Values of net spin moment per atom and band gap on the k-point mesh were calculated for 17 crystals that contain manganese using r2SCAN in VASP 6.6.1 and are tabulated here. Before the present calculations, each structure was relaxed with PBE+U. Gaps under 0.1 eV are given as zero. The mean atomic mass is computed from the formula and is not an output of the calculations. Whether each of these crystals can actually be made is not shown by such calculations, and some exist only on paper.

| crystal | net moment per atom (μB) | mean atomic mass (u) | gap on the k-point mesh (eV) |
|---|---|---|---|
| LuMn4B3O10 (Cm) | 0.000 | 32.62 | 2.62 |
| SrLa2MnO5 (I4/mcm) | 0.000 | 55.60 | 2.53 |
| Li3Mn2GaO6 (C2/m) | 0.000 | 24.70 | 1.34 |
| BaMn2Bi2O8 (R-3) | 0.000 | 61.01 | 1.20 |
| MnZnNiO4 (P4_322) | 0.143 | 34.72 | 1.02 |
| MnAg5F8 (P-1) | 0.286 | 53.31 | 0.98 |
| K2NaMnF6 (I4/mmm) | 0.400 | 27.01 | 0.88 |
| Mn8Cd3CoO16 (C222) | 0.107 | 38.99 | 0.79 |
| MnTlCu2F7 (C2/c) | 0.000 | 47.22 | 0.71 |
| Mn3NiSi2O8 (Imma) | 0.214 | 29.12 | 0.54 |
| Na2Li2MnO4 (Cmcm) | 0.333 | 19.87 | 0.49 |
| Mn3Cu2BiO8 (P31c) | 0.714 | 44.92 | 0.00 |
| KMn2As2O8 (R-3) | 0.692 | 32.83 | 0.00 |
| Mn6CoSbO12 (P1) | 1.300 | 35.12 | 0.00 |
| MnTl2F6 (P4_2/mnm) | 0.433 | 64.19 | 0.00 |
| Li4Mn3Cr3O12 (F222) | 0.864 | 24.57 | 0.00 |
| Sr2MnIn2O6 (I4/mmm) | 0.000 | 50.53 | 0.00 |

The band gap on the k-point mesh mostly decreases as the net spin moment per atom increases, with some exceptions. Compare K2NaMnF6 and Sr2MnIn2O6: the net spin moment per atom is 0.400 μB for K2NaMnF6 and 0.000 μB for Sr2MnIn2O6, so K2NaMnF6 has the larger net spin moment per atom. Its band gap on the k-point mesh is nevertheless larger, at 0.88 eV against 0.00 eV.